Minimum direct gaps of crystals of four elements

Listed here are 12 crystals of four elements with their minimum direct gaps, calculated with LDA in Quantum ESPRESSO. All structures were first relaxed with PBE. Unlike the other columns, the mean atomic mass comes from the formula, not from the calculations.

| crystal | structure | mean atomic mass (u) | minimum direct gap (eV) |
|---|---|---|---|
| NaLiLa2Se4 | P4/mmm | 78.0 | 0.57 |
| Y2Sc4GaN7 | R3m | 37.5 | 0.87 |
| NbTl6AsSe8 | P-43m | 126.6 | 1.06 |
| ScGaInN3 | C2/c | 45.3 | 1.54 |
| Ba2ZrTiO6 | P4/mmm | 51.0 | 1.92 |
| Sr2ZrTiO6 | Amm2 | 41.0 | 2.39 |
| ZrSnPb2O6 | P4mm | 72.0 | 2.40 |
| Ba3SrBr4O2 | Cm | 85.1 | 3.18 |
| Ba3SrCl4O2 | Cm | 67.3 | 3.35 |
| LaYGa2O6 | P4/mmm | 46.3 | 3.44 |
| LaYNb2O8 | C2 | 45.1 | 3.74 |
| Sr2TaGaO6 | I4/m | 52.2 | 3.99 |

No clear relation between the mean atomic mass and the minimum direct gap is apparent in these data. The minimum direct gap ranges from 0.57 eV for NaLiLa2Se4 to 3.99 eV for Sr2TaGaO6.